A table of longitudinal speed of sound and mean nearest-neighbour distance for crystals of space group R-3m

The table lists the longitudinal speed of sound and mean nearest-neighbour distance of 13 crystals of space group R-3m, calculated with EAM in LAMMPS 22 Jul 2025.

```
crystal	longitudinal speed of sound (km/s)	mean nearest-neighbour distance (Å)
ZrTa	3.624	3.073
Co2Au3	3.834	2.672
AgPt	4.009	2.745
ZrAg	4.242	3.067
Cu3Pb	4.417	2.604
Co2Ag3	4.588	2.708
Co2Cu3	4.910	2.517
AgW3	4.981	2.751
Co2NiCu	5.319	2.496
Co2Ni4Pd	5.333	2.498
CoNi2Cu	5.402	2.497
Zr2Co3Ni	5.407	2.581
Al5Ni2	6.494	2.537
```

The highest longitudinal speed of sound belongs to Al5Ni2, at 6.494 km/s, while ZrTa has the lowest, at 3.624 km/s. As a tendency, the longitudinal speed of sound decreases as the mean nearest-neighbour distance increases, so crystals with a larger mean nearest-neighbour distance mostly show a lower longitudinal speed of sound. Al5Ni2 and Co2NiCu break the pattern. The mean nearest-neighbour distance is 2.537 Å for Al5Ni2 and 2.496 Å for Co2NiCu, yet the longitudinal speed of sound of Al5Ni2, 6.494 km/s, is higher than the 5.319 km/s of Co2NiCu. Although Co2Cu3 and Al5Ni2 are close in mean nearest-neighbour distance (2.517 Å against 2.537 Å), their longitudinal speeds of sound are clearly apart: 4.910 km/s for Co2Cu3 and 6.494 km/s for Al5Ni2. For the 5 crystals that contain nickel, the mean longitudinal speed of sound comes to 5.591 km/s. The remaining crystals have a mean of 4.326 km/s.